## Elastic constant C12, entropy at 298 K, elastic constant C13 and volume per atom of crystals that contain indium

Listed here are 13 crystals that contain indium with their elastic constant C12, entropy at 298 K, elastic constant C13 and volume per atom, all calculated at the PET-OMAD-S level using UPET.

```
crystal,structure,C12 (GPa),entropy at 298 K (J/(K·mol of atoms)),C13 (GPa),volume per atom (Å³)
AlInO3,P6_3/mmc,152,16.2,129.5,10.935
Sc3InN4,I4/mmm,107,17.9,119.4,11.507
InAsO4,I4_1/a,138,18.7,106.9,11.044
In4AsP3,I-42m,49,34.0,49.0,26.080
InBSbN,R3m,62,23.3,47.4,17.007
AlIn3As4,I-42m,45,37.0,44.9,26.779
Ga2InP3,P3m1,46,29.3,39.7,21.856
AlIn4Sb5,I-4m2,18,42.7,35.6,33.421
AlIn3Sb4,P-4m2,17,41.5,35.2,33.113
Al3InAs4,R3m,42,30.9,34.9,24.156
GaIn3As3P,R3m,39,36.4,34.5,26.180
AlIn3Sb4,I-42m,33,41.7,33.3,33.072
SrIn2H2,P-3m1,42,30.9,16.7,18.684
```

On the whole, the elastic constant C12 is higher where the elastic constant C13 is higher. Compare AlIn3Sb4 (P-4m2) and SrIn2H2: 35.2 GPa against 16.7 GPa for the elastic constant C13, but 17 GPa against 42 GPa for the elastic constant C12, so the elastic constant C12 of AlIn3Sb4 (P-4m2) is lower despite its higher elastic constant C13. AlInO3 has the highest elastic constant C13 in the table (129.5 GPa), and SrIn2H2 the lowest elastic constant C13 (16.7 GPa).